**Computed Debye temperature and mean nearest-neighbour distance across crystals that contain zinc**

We ran PET-OMAD-S+D3(BJ) calculations in UPET for 12 crystals that contain zinc. The table gives the resulting Debye temperature and mean nearest-neighbour distance for each of them.

| crystal | structure | elastic Debye temperature (K) | mean nearest-neighbour distance (Å) |
|---|---|---|---|
| Zn6Te2Se3S | C2 | 257.7 | 2.40 |
| Zn4SiGeSn2N8 | P1 | 520.9 | 1.88 |
| Zn2SiSnN4 | Pc | 547.5 | 1.85 |
| MgZn3Cd4Te8 | I-4m2 | 179.5 | 2.66 |
| ZnSiN2 | P3m1 | 670.4 | 1.77 |
| Zn2Cu4SiGeSe8 | Amm2 | 267.6 | 2.34 |
| Zn3Cd2HgTe3Se3 | P31m | 170.0 | 2.55 |
| Mg2ZnCdSe4 | P3m1 | 204.9 | 2.50 |
| Mg3Zn3Al4N8 | C2 | 610.8 | 1.93 |
| ZnIn2Se4 | Aem2 | 217.9 | 2.50 |
| Zn2Cd2Te3Se | C2 | 189.5 | 2.54 |
| ZnSe | P6_222 | 297.0 | 2.45 |

- The largest mean nearest-neighbour distance belongs to MgZn3Cd4Te8 and the smallest mean nearest-neighbour distance to ZnSiN2, with 2.66 Å and 1.77 Å respectively.
- On the whole, the mean nearest-neighbour distance and the Debye temperature run against each other: where the mean nearest-neighbour distance is larger, the Debye temperature tends to be lower.
- Not every crystal fits, though. MgZn3Cd4Te8 has a mean nearest-neighbour distance of 2.66 Å against 2.55 Å for Zn3Cd2HgTe3Se3, but its Debye temperature, at 179.5 K, is higher than the 170.0 K of Zn3Cd2HgTe3Se3.